**Table of lattice parameter a and band gap for crystals of space group Pnnm**

Please find below the lattice parameter a and band gap of 9 crystals of space group Pnnm, which I calculated with LDA in GPAW. The mean atomic mass is simply derived from the formula and is not a calculated result.

```
crystal  mean atomic mass (u)   a (Å)  band gap (eV)
FeSe2                   71.26  4.6860           0.32
OsSb2                  144.58  5.8990           0.29
FeP2                    39.26  4.8969           0.38
Co2C                    43.29  4.2660           0.00
RuB4                    28.86  4.6997           0.00
OsAs2                  113.36  5.3887           0.65
MnCrTe2                 90.53  5.9035           0.00
OsP2                    84.06  5.0709           0.77
CuSe2                   73.83  4.9317           0.00
```

In the table, MnCrTe2 has the largest lattice parameter a and Co2C the smallest lattice parameter a, with values of 5.9035 Å and 4.2660 Å respectively. There is a general tendency for the lattice parameter a to be larger where the mean atomic mass is higher. An exception can be seen in FeSe2, whose mean atomic mass (71.26 u) is higher than that of FeP2 (39.26 u), while its lattice parameter a (4.6860 Å) is smaller than that of FeP2 (4.8969 Å). Comparing Co2C with RuB4 gives a further counterexample: the mean atomic mass is 43.29 u for Co2C and 28.86 u for RuB4, whereas the lattice parameter a is 4.2660 Å for Co2C and 4.6997 Å for RuB4, so the lattice parameter a of Co2C is smaller despite its higher mean atomic mass. Down the group, the lattice parameter a becomes larger at each step, as the series OsP2 5.0709 Å, OsAs2 5.3887 Å, OsSb2 5.8990 Å shows.